# Table of band gap and ionisation energy for films that contain antimony

This entry collects band gap and ionisation energy of 17 films that contain antimony, each obtained with HSE03 in VASP. The crystal structures were relaxed beforehand with PBEsol.

| crystal | crystal structure | film | band gap (eV) | ionisation energy (eV) |
|---|---|---|---|---|
| CoSbO4(110) | Imma | 8.4 Å | 2.692 | 7.357 |
| Al6SbAs2P3(100) | C2 | 12.0 Å | 1.321 | 5.624 |
| Al3B5Sb2N10(11-20) | – | 7 Å, Sb at the surface | 2.980 | 5.580 |
| Al2GaSb2As(100) | Imm2 | 4.2 Å | 1.993 | 5.532 |
| AlIn2Sb2As(11-20) | P3m1 | 4.4 Å | 1.821 | 5.319 |
| Al4Sb3As(010) | Cm | 8.6 Å | 1.209 | 5.297 |
| In3SbAs2(11-20) | P3m1 | 4.4 Å | 1.792 | 5.267 |
| Be3Si3SbP5(11-20) | – | 11 Å, Sb at the surface | 0.633 | 5.251 |
| AlGaInBiSb4(100) | I-4 | 12.8 Å | 0.862 | 5.183 |
| GaInSb2(11-20) | P3m1 | 8.9 Å | 1.327 | 5.022 |
| In3SbAsP(010) | Imm2 | 8.7 Å | 1.173 | 4.963 |
| AlGa3Sb4(010) | Cm | 10.8 Å | 0.893 | 4.879 |
| ZnSnSb2(110) | I-42d | 8.9 Å | 0.383 | 4.740 |
| In2SbAs(110) | – | 9 Å, Sb at the surface | 1.109 | 4.721 |
| Ti2Rh2SbAs(110) | – | 8 Å, Sb at the surface | 0.263 | 4.329 |
| Al2Ga2In2Sb3As3(10-10) | – | 7 Å, Sb at the surface | 0.624 | 4.288 |
| YbMg2Sb2(0001) | P-3m1 | 14.8 Å | 1.530 | 4.087 |

The ionisation energy ranges from 4.087 eV for YbMg2Sb2(0001) to 7.357 eV for CoSbO4(110). Where the band gap is larger, the ionisation energy is mostly higher too. YbMg2Sb2(0001) and Be3Si3SbP5(11-20) go against this tendency: YbMg2Sb2(0001) has the larger band gap (1.530 eV against 0.633 eV), yet its ionisation energy is lower (4.087 eV against 5.251 eV).